Using MACE 0.3.16 at the MACE-MPA-0 level, the formation energy and volume per atom were worked out for 19 crystals of space group I422, as the table shows.

```
crystal       formation energy (eV/atom)  volume per atom (Å³)
BaSrCu4B4O12                       −2.04                 13.77
SrMgO4                             −1.63                 11.95
KLiSn4Br10                         −1.11                 32.84
Ga3TlS4                            −0.53                 23.35
Al4CuPt                            −0.48                 15.61
Al4CuRu                            −0.39                 15.37
Al4CoCu                            −0.32                 14.21
Ga3InTe4                           −0.31                 29.93
GaIn3Te4                           −0.28                 32.53
In4CuPd                            −0.21                 20.49
Ta4NiRu                            −0.20                 16.37
Na4MgAu                            −0.13                 29.05
GaTl3S4                            −0.13                 26.00
In4CuAu                            −0.08                 21.72
LiIn4Cu                            −0.07                 21.07
Co10B4TeC                          −0.07                  9.29
In4NiCu                            −0.06                 19.39
AuRhPb4                            −0.05                 24.67
CaPbB4C4                            0.00                 11.96
```

The highest formation energy belonged to CaPbB4C4 (0.00 eV/atom), the lowest to BaSrCu4B4O12 (−2.04 eV/atom). Knowing the formation energy of a crystal here said little about its volume per atom.